I calculated the density, minimum direct gap and volume per atom of 9 crystals of space group P6_3/mmc with rSCAN, running VASP, and set out the values in the table below.

| crystal | density (g/cm³) | minimum direct gap (eV) | volume per atom (Å³) |
|---|---|---|---|
| MgO | 3.1 | 4.1 | 10.9 |
| Li3Sb | 3.0 | 2.3 | 19.9 |
| Si | 2.3 | 1.6 | 20.1 |
| ScN | 3.6 | 1.5 | 13.4 |
| YN | 5.0 | 1.4 | 17.1 |
| PbTe | 6.4 | 1.4 | 43.2 |
| Na3Sb | 2.7 | 0.9 | 29.1 |
| K3Sb | 2.3 | 0.7 | 43.3 |
| Ge | 5.2 | 0.2 | 23.0 |

The largest minimum direct gap in the table belongs to MgO and the smallest to Ge. On the whole, crystals with a larger minimum direct gap have a smaller volume per atom, although there are exceptions. A counterexample: Li3Sb (minimum direct gap 2.3 eV, volume per atom 19.9 Å³) and ScN (minimum direct gap 1.5 eV, volume per atom 13.4 Å³). The minimum direct gap of Li3Sb is larger, yet its volume per atom is larger. A steady fall of the minimum direct gap appears in the series Li3Sb 2.3 eV, Na3Sb 0.9 eV, K3Sb 0.7 eV, in which only one element changes, moving down a group.